Density, mean nearest-neighbour distance and lattice thermal conductivity at 300 K of crystals that contain boron

This table covers 14 crystals that contain boron. The columns give density, mean nearest-neighbour distance and lattice thermal conductivity at 300 K, calculated with PET-OMat-S+D3(BJ) in UPET. No calculation is needed for the mean atomic mass. The formula gives it.

```
crystal           density (g/cm³)  mean nearest-neighbour distance (Å)  lattice thermal conductivity at 300 K (W/(m K))  mean atomic mass (u)
B6P (R-3m)                    2.7                               1.7553                                            205.2                 13.69
AlBN2 (P-4m2)                 3.4                               1.6926                                            104.9                 16.45
BN (zinc blende)              3.5                               1.5605                                            800.1                 12.41
AlBN2 (R3m)                   3.3                               1.6413                                             32.6                 16.45
AlBP2 (P-4m2)                 2.7                               2.1050                                             99.3                 24.93
LiGeBO4 (I-4)                 3.6                               1.5941                                             20.2                 22.05
LiGeBSe4 (I-4)                4.4                               2.1776                                              4.5                 58.04
Al2BAs3 (P3m1)                4.1                               2.2647                                             32.0                 48.26
AlBAs2 (P-4m2)                4.3                               2.2167                                             78.1                 46.91
AlBPN (P3m1)                  3.0                               1.7696                                            186.7                 20.69
BP (wurtzite)                 3.0                               1.9472                                            420.5                 20.89
Al2BAsP2 (I-4m2)              3.1                               2.2221                                             26.8                 33.61
LiGeBS4 (I-4)                 2.8                               2.0345                                              7.7                 31.23
GaInBP3 (P3m1)                4.3                               2.1922                                              9.0                 48.05
```

BN has the highest lattice thermal conductivity at 300 K in the table, 800.1 W/(m K). The lowest lattice thermal conductivity at 300 K belongs to LiGeBSe4, with 4.5 W/(m K). Crystals with a higher mean atomic mass mostly have a lower lattice thermal conductivity at 300 K. Al2BAs3 and LiGeBS4 break the trend. The mean atomic mass is higher for Al2BAs3 (48.26 u) than for LiGeBS4 (31.23 u). The lattice thermal conductivity at 300 K is higher for Al2BAs3 (32.0 W/(m K)) than for LiGeBS4 (7.7 W/(m K)). In the series LiGeBO4 20.2 W/(m K), LiGeBS4 7.7 W/(m K), LiGeBSe4 4.5 W/(m K), one element changes down its group. The lattice thermal conductivity at 300 K falls at every step.